# Computed density of states near the Fermi level, density and lattice parameter c of crystals of space group P-6m2 that contain nickel

This table gives calculated values of the density of states near the Fermi level, density and lattice parameter c for 6 crystals of space group P-6m2 that contain nickel. The calculations used LDA and were carried out in GPAW.

| crystal | DOS within 0.2 eV of the Fermi level (states/eV per atom) | density (g/cm³) | c (Å) |
|---|---|---|---|
| Al6NiCu | 0.496 | 4.077 | 7.57 |
| Al2NiCu | 0.367 | 5.919 | 7.69 |
| CoNiRu2 | 1.134 | 11.412 | 8.01 |
| Al3Ni | 0.418 | 4.177 | 8.23 |
| NiIrRu2 | 0.999 | 14.902 | 8.27 |
| NiPtRu2 | 1.203 | 14.727 | 8.35 |

The lattice parameter c ranges from 7.57 Å for Al6NiCu to 8.35 Å for NiPtRu2. As a rule, though with some deviations, the crystals whose density is higher are also those whose lattice parameter c is larger. A counterexample is provided by Al2NiCu and Al3Ni. With a density of 5.919 g/cm³, Al2NiCu exceeds the 4.177 g/cm³ of Al3Ni in this respect, yet its lattice parameter c is smaller: 7.69 Å, as opposed to 8.23 Å for Al3Ni. The 3 crystals that contain ruthenium have a mean lattice parameter c of 8.21 Å, while the remaining crystals have a mean of 7.83 Å.